This table holds calculated density, minimum direct gap and volume per atom for 7 crystals of space group Pm that contain germanium. The calculations used PBE as implemented in CP2K. Mean atomic mass: from the formula, not computed.

```json
[
  {"crystal": "Ge2TeS", "density (g/cm³)": 4.833, "minimum direct gap (eV)": 0.2, "volume per atom (Å³)": 26.19, "mean atomic mass (u)": 76},
  {"crystal": "Hf2GeN4", "density (g/cm³)": 7.656, "minimum direct gap (eV)": 1.3, "volume per atom (Å³)": 15.05, "mean atomic mass (u)": 69},
  {"crystal": "Si5Ge6Sn", "density (g/cm³)": 4.125, "minimum direct gap (eV)": 0.3, "volume per atom (Å³)": 23.31, "mean atomic mass (u)": 58},
  {"crystal": "Si3Ge5", "density (g/cm³)": 4.131, "minimum direct gap (eV)": 0.3, "volume per atom (Å³)": 22.48, "mean atomic mass (u)": 56},
  {"crystal": "GeSn2N4", "density (g/cm³)": 5.595, "minimum direct gap (eV)": 0.3, "volume per atom (Å³)": 15.52, "mean atomic mass (u)": 52},
  {"crystal": "Ge2SnN4", "density (g/cm³)": 5.340, "minimum direct gap (eV)": 0.9, "volume per atom (Å³)": 14.21, "mean atomic mass (u)": 46},
  {"crystal": "ZrSi2GeO8", "density (g/cm³)": 4.952, "minimum direct gap (eV)": 1.5, "volume per atom (Å³)": 9.72, "mean atomic mass (u)": 29}
]
```

Range of the volume per atom: from 9.72 Å³ for ZrSi2GeO8 to 26.19 Å³ for Ge2TeS. A larger minimum direct gap mostly goes with a smaller volume per atom in this table. Hf2GeN4 runs against this: its minimum direct gap is larger than that of Ge2SnN4 (1.3 eV against 0.9 eV), yet its volume per atom is larger (15.05 Å³ against 14.21 Å³). The 3 crystals that contain nitrogen have a mean volume per atom of 14.93 Å³, the others one of 20.43 Å³.

PBE typically overestimates volumes a little. Densities are then slightly underestimated.